### Results for crystals of space group R-3: formation energy and net spin moment per atom

The table lists the formation energy and net spin moment per atom of 17 crystals of space group R-3. All values come from calculations with PBE in VASP.

| crystal | formation energy (eV/atom) | net moment per atom (μB) |
|---|---|---|
| Ce2AlGaO6 | -2.88 | 0.2 |
| ZrMnO3 | -2.57 | 0.0 |
| La2FeBiO6 | -2.26 | 0.5 |
| CdFe2Sb2P6O24 | -1.86 | 0.3 |
| GaFeO3 | -1.47 | 0.0 |
| BaCo2As2O8 | -1.45 | 0.5 |
| Cs2LiOs2O6 | -1.20 | 0.0 |
| FeAgC2O6 | -1.14 | 0.5 |
| FeCoO3 | -1.11 | 0.7 |
| VAl12Pd12Pt | -0.85 | 0.1 |
| Y6Cr2Au9Pt | -0.69 | 0.4 |
| Mn6Al13Pd7 | -0.49 | 0.6 |
| Mn5CuSe6 | -0.33 | 1.7 |
| Al7Ni6Hg6Pd7 | -0.33 | 0.0 |
| FeCo3Se8 | -0.29 | 0.2 |
| FeCu5Sn6 | 0.01 | 0.1 |
| Co6Pd14Bi7 | 0.02 | 0.4 |

At 0.02 eV/atom, the formation energy of Co6Pd14Bi7 is the highest in the table. The lowest formation energy belongs to Ce2AlGaO6, with -2.88 eV/atom. The table reveals no clear link between the net spin moment per atom and the formation energy. A mean formation energy of -1.77 eV/atom holds for the 9 crystals that contain oxygen, against -0.37 eV/atom for the rest.